## Exercise: comparing ionisation energy, electron affinity and minimum direct gap across films with (11-20) faces

In this exercise we look at 8 films with (11-20) faces. For each one, the ionisation energy, electron affinity and minimum direct gap were calculated with PBEsol, using Quantum ESPRESSO.

```
crystal           crystal structure                    film  ionisation energy (eV)  electron affinity (eV)  minimum direct gap (eV)
InAgGe2O6(11-20)                R-3                   5.2 Å                   5.720                   4.836                     1.08
GaInN2(11-20)                     –  7 Å, Ga at the surface                   5.729                   4.834                     0.90
GaBP2(11-20)                    R3m                   7.1 Å                   5.400                   4.660                     1.03
Si(11-20)                       R-3        16.4 Å, H-capped                   4.257                   4.096                     0.17
ZnCdSeS(11-20)                 P3m1                   4.0 Å                   6.098                   3.552                     2.55
Ca2BrCl3(11-20)               P-6m2                  11.8 Å                   6.285                   2.123                     4.16
KCaCO3F(11-20)                P-6m2                   7.6 Å                   5.761                   1.779                     3.98
KYF4(11-20)                    R-3m                   4.0 Å                   7.864                   1.199                     6.67
```

As a rule, minimum direct gap and ionisation energy move together in this table. A larger minimum direct gap tends to come with a higher ionisation energy, though not in every case. A departure from this is found for InAgGe2O6(11-20) and GaInN2(11-20). Although the minimum direct gap of InAgGe2O6(11-20) is larger (1.08 eV versus 0.90 eV), its ionisation energy is lower (5.720 eV versus 5.729 eV). If we sort by minimum direct gap, KYF4(11-20) comes out on top with 6.67 eV and Si(11-20) ends up last with 0.17 eV.